Listed below are 13 crystals that contain palladium together with their elastic constant C44, elastic constant C13, Poisson's ratio and maximum zone-centre phonon frequency without LO shift. The values come from MACE-MPA-0 calculations performed in MACE.

| crystal | C44 (GPa) | C13 (GPa) | Poisson's ratio | max. phonon at Γ, no LO shift (cm⁻¹) |
|---|---|---|---|---|
| ScPdSi (P-62m) | 87.06 | 96.12 | 0.27 | 323.1 |
| Ni4Pd (R-3m) | 79.63 | 121.54 | 0.31 | 268.2 |
| CoNi2Pd (P3m1) | 68.20 | 112.35 | 0.32 | 267.4 |
| NbPdSi (P-62m) | 128.95 | 171.61 | 0.33 | 336.9 |
| SrGa2Pd2 (I4/mmm) | 26.35 | 48.31 | 0.33 | 171.7 |
| Pd4SiGe3 (I4mm) | 44.23 | 81.19 | 0.36 | 285.3 |
| NaPd2O3 (R-3m) | 4.19 | 21.45 | 0.36 | 469.9 |
| PrPd2Sb2 (I4/mmm) | 20.54 | 67.59 | 0.37 | 191.8 |
| AgAuPd2Sn (P3m1) | 18.78 | 56.68 | 0.38 | 172.0 |
| CdPdO2 (P4/mmm) | 12.46 | 74.88 | 0.39 | 573.3 |
| ZnPdRuPb (P4mm) | 29.81 | 98.19 | 0.39 | 147.1 |
| NiPdSi4 (P4/mmm) | 15.06 | 121.70 | 0.42 | 304.2 |
| AlPd2Si2 (P-3m1) | 20.99 | 108.81 | 0.43 | 270.1 |

The Poisson's ratios and elastic constants C44 broadly run against each other: where the Poisson's ratio is higher, the elastic constant C44 is mostly lower. AlPd2Si2 and NaPd2O3 run counter to this tendency. AlPd2Si2 has the higher Poisson's ratio of the two, 0.43 against 0.36, but a higher elastic constant C44, 20.99 GPa against 4.19 GPa. A second departure is seen for ZnPdRuPb relative to PrPd2Sb2: the Poisson's ratio of ZnPdRuPb is higher, 0.39 versus 0.37, whereas its elastic constant C44 is higher, 29.81 GPa versus 20.54 GPa. The highest Poisson's ratio in the table belongs to AlPd2Si2 (0.43), and the lowest to ScPdSi (0.27).